**Table of surface energy and mean nearest-neighbour distance for films with (100) faces**

For 7 films with (100) faces, we calculated the surface energy and mean nearest-neighbour distance with PET-OMat-S, using UPET, and gathered the results in the table.

```
crystal        crystal structure    film  surface energy (J/m²)  mean nearest-neighbour distance (Å)
Sr2As(100)                I4/mmm  11.9 Å                   0.33                                3.202
Cd4HgTe5(100)               Imm2   9.2 Å                   0.17                                2.815
SrAl4(100)                I4/mmm   8.8 Å                   0.75                                2.808
WMo2(100)                   Fmmm   7.8 Å                   3.46                                2.635
VAl3(100)                 I4/mmm   3.8 Å                   1.78                                2.618
Ti3Cr2N5(100)               C2/m  12.8 Å                   2.25                                1.985
CeIr2Si2(100)             I4/mmm   8.1 Å                   1.74                                2.512
```

Look down the table and a trend appears: crystals whose surface energy is higher usually have a mean nearest-neighbour distance that is smaller. The trend does not hold for WMo2(100) and CeIr2Si2(100). With 3.46 J/m² against 1.74 J/m², WMo2(100) is the one whose surface energy is higher, but its mean nearest-neighbour distance is larger (2.635 Å against 2.512 Å).